For 8 films with (110) faces, the table gives mean nearest-neighbour distance, minimum direct gap, surface energy and ionisation energy. The values come from PBE calculations that I run in Quantum ESPRESSO.

```
crystal        crystal structure    film  mean nearest-neighbour distance (Å)  minimum direct gap (eV)  surface energy (J/m²)  ionisation energy (eV)
BP(110)              zinc blende   8.0 Å                                1.928                    1.153                  1.965                    5.69
YN(110)                rock salt   3.5 Å                                2.160                    0.812                  1.578                    2.71
SiGeO4(110)               C222_1  15.2 Å                                1.653                    4.147                  0.896                    8.23
AlAs(110)            zinc blende   8.1 Å                                2.457                    1.670                  0.698                    5.35
InSb(110)            zinc blende   4.7 Å                                2.825                    1.329                  0.293                    4.81
KAg3Se2(110)                C2/m   4.2 Å                                2.616                    2.199                  0.206                    4.75
Sn4PbTe5(110)             I4/mmm   6.4 Å                                2.970                    0.676                  0.085                    4.05
CuBr(110)            zinc blende   6.1 Å                                2.377                    1.438                 -0.051                    5.21
```

The mean nearest-neighbour distance and the surface energy mostly run against each other. A larger mean nearest-neighbour distance usually comes with a lower surface energy. Against this tendency, InSb(110) has a larger mean nearest-neighbour distance than CuBr(110) (2.825 Å against 2.377 Å) and yet a higher surface energy (0.293 J/m² against -0.051 J/m²). The surface energy is highest for BP(110), at 1.965 J/m², and lowest for CuBr(110), at -0.051 J/m².